Using the unnamed code with PBEsol, we obtained the change in volume per atom, maximum gap near the Fermi level and distance to the site's neighbours of 11 point defects in crystals that contain tellurium, listed below.

```
crystal,crystal structure,defect,change in volume (%),max. gap near the Fermi level (eV),mean distance to neighbours (Å)
MgTe,R3m,"S-doped, cell of 24 atoms",-3.3,2.2,2.5102
ZnTe,zinc blende,12.5% Cd,2.7,1.1,2.7538
Zn3CdTe4,Pm,16.7% Al,1.7,0.8,2.6990
CdTe,wurtzite,"Zn-doped, cell of 36 atoms",-1.1,0.7,2.6553
MgCd5Te6,P3m1,"Cu-doped, cell of 36 atoms",-2.0,0.7,2.5677
Zn2TeSe,P3m1,"P-doped, cell of 36 atoms",-2.3,0.6,2.2968
Sc2Ge2Te4Se,Cm,"Pb-doped, cell of 36 atoms",2.0,0.5,3.0921
ZnCd4Te4Se,I-4m2,"Ga-doped, cell of 50 atoms",0.0,0.5,2.7117
PbTe,rock salt,"Sb-doped, cell of 32 atoms",-0.9,0.4,3.1429
CsGdCdTe3,Cmcm,"Bi-doped, cell of 36 atoms",-0.2,0.3,3.0907
GaCuTe2,I-42d,10% Ge,0.7,0.2,2.7419
```

Sb-doped PbTe shows the largest distance to the site's neighbours in the table, at 3.1429 Å, while P-doped Zn2TeSe shows the smallest, at 2.2968 Å. Crystals with a larger change in volume per atom tend to have a larger distance to the site's neighbours as well. An exception appears for Zn3CdTe4 with 16.7% Al and Sb-doped PbTe, where Zn3CdTe4 with 16.7% Al has the larger change in volume per atom (1.7 % against -0.9 %) but a smaller distance to the site's neighbours (2.6990 Å against 3.1429 Å).